# Calculated surface energy and mean nearest-neighbour distance of films that contain iron

This page gives calculated surface energy and mean nearest-neighbour distance for 13 films that contain iron. The calculations were done in the chgnet package at the CHGNet 0.3.0 level.

<table>
<tr><th>crystal</th><th>crystal structure</th><th>film</th><th>surface energy (J/m²)</th><th>mean nearest-neighbour distance (Å)</th></tr>
<tr><td>Fe2C(001)</td><td>Pnnm</td><td>5.6 Å</td><td>1.874</td><td>1.90</td></tr>
<tr><td>Fe2MoB4(001)</td><td>Immm</td><td>6.3 Å</td><td>1.133</td><td>1.94</td></tr>
<tr><td>FeNiB2(010)</td><td>Amm2</td><td>7.1 Å</td><td>1.558</td><td>1.95</td></tr>
<tr><td>Al2Fe3Si3(100)</td><td>P-1</td><td>8.4 Å</td><td>1.391</td><td>2.29</td></tr>
<tr><td>Fe2Si(10-10)</td><td>P-3m1</td><td>10.2 Å</td><td>1.299</td><td>2.33</td></tr>
<tr><td>Fe3Co2(0001)</td><td>R-3m</td><td>8.2 Å</td><td>1.583</td><td>2.37</td></tr>
<tr><td>FeCu(11-20)</td><td>R-3m</td><td>4.9 Å</td><td>1.502</td><td>2.46</td></tr>
<tr><td>FeSe(10-10)</td><td>NiAs type</td><td>9.9 Å</td><td>0.344</td><td>2.50</td></tr>
<tr><td>Fe3Ni(111)</td><td>Cu3Au type</td><td>8.3 Å</td><td>1.072</td><td>2.51</td></tr>
<tr><td>FeSb(10-10)</td><td>NiAs type</td><td>13.7 Å</td><td>0.547</td><td>2.54</td></tr>
<tr><td>HfFeGe(10-10)</td><td>P-62m</td><td>11.2 Å</td><td>1.389</td><td>2.54</td></tr>
<tr><td>FeTe(10-10)</td><td>NiAs type</td><td>10.7 Å</td><td>0.336</td><td>2.58</td></tr>
<tr><td>FePd3(111)</td><td>Cu3Au type</td><td>8.8 Å</td><td>0.846</td><td>2.61</td></tr>
</table>

The largest mean nearest-neighbour distance in the table belongs to FePd3(111) (2.61 Å), the smallest mean nearest-neighbour distance to Fe2C(001) (1.90 Å). There is a rough trend that the mean nearest-neighbour distance is smaller where the surface energy is higher.

The trend breaks for Fe3Co2(0001) and Fe2MoB4(001). Fe3Co2(0001) has a surface energy of 1.583 J/m² and Fe2MoB4(001) one of 1.133 J/m², yet the mean nearest-neighbour distance is 2.37 Å for Fe3Co2(0001) and 1.94 Å for Fe2MoB4(001), so larger for Fe3Co2(0001). HfFeGe(10-10) and FeSe(10-10) are a further case. With a surface energy of 1.389 J/m² against 0.344 J/m², HfFeGe(10-10) has the higher surface energy, and still its mean nearest-neighbour distance is larger: 2.54 Å for HfFeGe(10-10), 2.50 Å for FeSe(10-10). With a surface energy of 1.558 J/m² for FeNiB2(010) and 1.583 J/m² for Fe3Co2(0001), the two are almost equal there, yet the mean nearest-neighbour distance is 1.95 Å against 2.37 Å.